## Table of density of states near the Fermi level, lattice parameter a and formation energy for crystals of space group Pmm2 that contain silicon

Calculated values of density of states near the Fermi level, lattice parameter a and formation energy are given below for 10 crystals of space group Pmm2 that contain silicon. All calculations were performed with MS2 in VASP 6.6.1.

| crystal | DOS within 0.2 eV of the Fermi level (states/eV per atom) | a (Å) | formation energy (eV/atom) |
|---|---|---|---|
| Ni2SiGe | 0.29 | 3.16 | -0.28 |
| TaSiC2 | 0.31 | 2.57 | 0.52 |
| Ti2W2Si3Ge | 0.37 | 3.04 | -0.20 |
| ZrSiC2 | 0.40 | 2.61 | 0.45 |
| Ti2TaMoSi4 | 0.41 | 3.00 | -0.30 |
| Ti2NbMoSi4 | 0.46 | 3.16 | -0.32 |
| TiNbSiGe | 0.50 | 3.57 | -0.41 |
| NbWSiGe | 0.52 | 3.04 | -0.08 |
| Ta2W2Si3Ge | 0.52 | 3.01 | -0.03 |
| Nb2W2Si3Ge | 0.53 | 2.95 | -0.09 |

Where the formation energy is higher, the lattice parameter a is usually smaller. Not all crystals follow this pattern. For NbWSiGe, the formation energy is -0.08 eV/atom and thus higher than the -0.30 eV/atom of Ti2TaMoSi4, while the lattice parameter a of NbWSiGe (3.04 Å) is larger than that of Ti2TaMoSi4 (3.00 Å). The lattice parameter a ranges from 2.57 Å for TaSiC2 to 3.57 Å for TiNbSiGe.